For 6 films that contain titanium, the ionisation energy, mean nearest-neighbour distance and minimum direct gap were computed with r2SCAN using the unnamed plane-wave code, and the results are given in the table.

```
crystal	crystal structure	film	ionisation energy (eV)	mean nearest-neighbour distance (Å)	minimum direct gap (eV)
TiO2(001)	rutile	11.7 Å	6.4	1.812	2.782
TiWO5(100)	Pmn2_1	9.5 Å	6.8	1.777	1.883
HfTiO4(010)	P2/c	11.2 Å	8.1	1.885	3.782
ZrTiO4(100)	Pmma	9.7 Å	6.7	1.941	3.090
TiSiO4(100)	Cmmm	12.6 Å	7.9	1.775	1.626
Sr2ZrTiO6(100)	I4/m	5.6 Å	5.6	2.011	4.056
```

In most cases, a crystal with a larger minimum direct gap than another also has the larger mean nearest-neighbour distance of the two. Against this tendency, the mean nearest-neighbour distance of HfTiO4(010) is smaller than that of ZrTiO4(100), 1.885 Å as opposed to 1.941 Å, even though HfTiO4(010) has the larger minimum direct gap of the two (3.782 eV as opposed to 3.090 eV). Among these crystals, Sr2ZrTiO6(100) shows the largest mean nearest-neighbour distance (2.011 Å), while TiSiO4(100) shows the smallest (1.775 Å).